For 8 point defects in crystals that contain ruthenium, I calculated the distance to the site's neighbours, change in volume per atom, density of states near the Fermi level and maximum atomic spin moment with PBEsol, using VASP 6.6.1. The values are collected below.

| crystal | crystal structure | defect | mean distance to neighbours (Å) | change in volume (%) | DOS within 0.4 eV of the Fermi level (states/eV per atom) | max. spin moment of an atom (μB) |
|---|---|---|---|---|---|---|
| Al2RhRu | P4/mmm | 25% Mn | 2.6040 | −0.05 | 0.4 | 2.6 |
| BaRu2As2 | I4/mmm | 10% Cr | 2.4270 | 0.09 | 0.5 | 2.3 |
| ScZrNi3Ru3 | P-4m2 | 16.7% Fe | 2.6715 | −1.11 | 1.1 | 1.9 |
| ZrRuPb2O6 | I4mm | 4.17% N | 2.0041 | 0.22 | 0.3 | 1.4 |
| Ru4Mo | P-6m2 | 12.5% Co | 2.6174 | −1.82 | 1.0 | 1.2 |
| TiRuPb2O6 | I4/m | 16.7% F | 2.2171 | 5.42 | 0.4 | 0.7 |
| Y2CoRu3 | R-3m | 25% Hf | 3.0385 | −2.36 | 1.1 | 0.6 |
| KRu2BiO6 | Imm2 | 16.7% N | 1.7817 | 0.38 | 0.4 | 0.2 |

The distance to the site's neighbours and the density of states near the Fermi level broadly rise together. Crystals with a larger distance to the site's neighbours mostly also have a higher density of states near the Fermi level. Compare Al2RhRu with 25% Mn with BaRu2As2 with 10% Cr. The distance to the site's neighbours is 2.6040 Å for Al2RhRu with 25% Mn and 2.4270 Å for BaRu2As2 with 10% Cr, so it is larger for Al2RhRu with 25% Mn, yet the density of states near the Fermi level of Al2RhRu with 25% Mn, 0.4 states/eV per atom, is lower than the 0.5 states/eV per atom of BaRu2As2 with 10% Cr. Averaged over the 3 crystals that contain oxygen, the density of states near the Fermi level is 0.4 states/eV per atom. For the rest of the table the mean is 0.8 states/eV per atom.